Computed work function and net spin moment per atom of some films that contain germanium

Here we compare 12 films that contain germanium by their work function and net spin moment per atom. The values are not measured but calculated, with PBEsol in VASP. The crystal structures had been relaxed beforehand with another method, PBE.

```
crystal             crystal structure                     film  work function (eV)  net moment per atom (μB)
Mn2SiGe(001)                     P2_1                   13.8 Å                 4.3                      0.73
FeCo2Ge(110)                  Heusler                    8.1 Å                 4.8                      1.30
TiVGe4(110)                      F222                    8.6 Å                 4.1                      0.17
Ni6PtGe(111)                        –   8 Å, Ge at the surface                 5.0                      0.35
MnNi2Ge(110)                  Heusler                    8.2 Å                 4.6                      1.08
Ti3ZnAg2Ge3(10-10)                  –  12 Å, Zn at the surface                 4.1                      0.08
TiAgGe(10-10)                       –  12 Å, Ag at the surface                 3.9                      0.12
Fe3Ge(111)                 Cu3Au type                   10.5 Å                 4.7                      1.67
MnGaGe(001)                    P4/nmm                   17.6 Å                 4.8                      0.75
MnNi2Ge2(001)                    Cmcm                   14.9 Å                 4.8                      0.65
Ti3Ag2PdGe3(10-10)                  –  12 Å, Pd at the surface                 3.8                      0.13
Ti3TlAg2Ge3(10-10)                  –  12 Å, Tl at the surface                 3.6                      0.00
```

As a rule, though not always, the crystals whose work function is larger are also those whose net spin moment per atom is larger. Compare Ni6PtGe(111) with MnNi2Ge(110). The work function of Ni6PtGe(111) is 5.0 eV, that of MnNi2Ge(110) 4.6 eV, and yet the net spin moment per atom of Ni6PtGe(111) (0.35 μB) is smaller than that of MnNi2Ge(110) (1.08 μB). Looking down the column for net spin moment per atom, we find the largest value for Fe3Ge(111) (1.67 μB) and the smallest for Ti3TlAg2Ge3(10-10) (0.00 μB).